## Data brief: volume per atom and band gap of crystals of space group P-43m that contain oxygen

The volume per atom and band gap of 9 crystals of space group P-43m that contain oxygen were computed at the PBEsol level with Quantum ESPRESSO. The table below gives the results. The mean atomic mass column followed directly from each formula and was not calculated.

```json
[
  {"crystal": "Y4MgP4O", "volume per atom (Å³)": 20.9, "band gap (eV)": 0.00, "mean atomic mass (u)": 52.0},
  {"crystal": "Au4SO", "volume per atom (Å³)": 20.0, "band gap (eV)": 1.10, "mean atomic mass (u)": 139.3},
  {"crystal": "Cu4SeO", "volume per atom (Å³)": 16.9, "band gap (eV)": 1.14, "mean atomic mass (u)": 58.2},
  {"crystal": "MgCd3O4", "volume per atom (Å³)": 15.0, "band gap (eV)": 0.38, "mean atomic mass (u)": 53.2},
  {"crystal": "NaAgO", "volume per atom (Å³)": 14.5, "band gap (eV)": 0.00, "mean atomic mass (u)": 49.0},
  {"crystal": "MgZn3O4", "volume per atom (Å³)": 11.8, "band gap (eV)": 1.28, "mean atomic mass (u)": 35.6},
  {"crystal": "Zr3HfO8", "volume per atom (Å³)": 10.9, "band gap (eV)": 4.10, "mean atomic mass (u)": 48.3},
  {"crystal": "Na3Li5O4", "volume per atom (Å³)": 10.5, "band gap (eV)": 3.43, "mean atomic mass (u)": 14.0},
  {"crystal": "Zr3SiO8", "volume per atom (Å³)": 10.5, "band gap (eV)": 3.94, "mean atomic mass (u)": 35.8}
]
```

The volume per atom mostly rose with the mean atomic mass across the table. Cu4SeO (mean atomic mass 58.2 u, volume per atom 16.9 Å³) and Y4MgP4O (mean atomic mass 52.0 u, volume per atom 20.9 Å³) did not fit: the crystal with the higher mean atomic mass had the smaller volume per atom.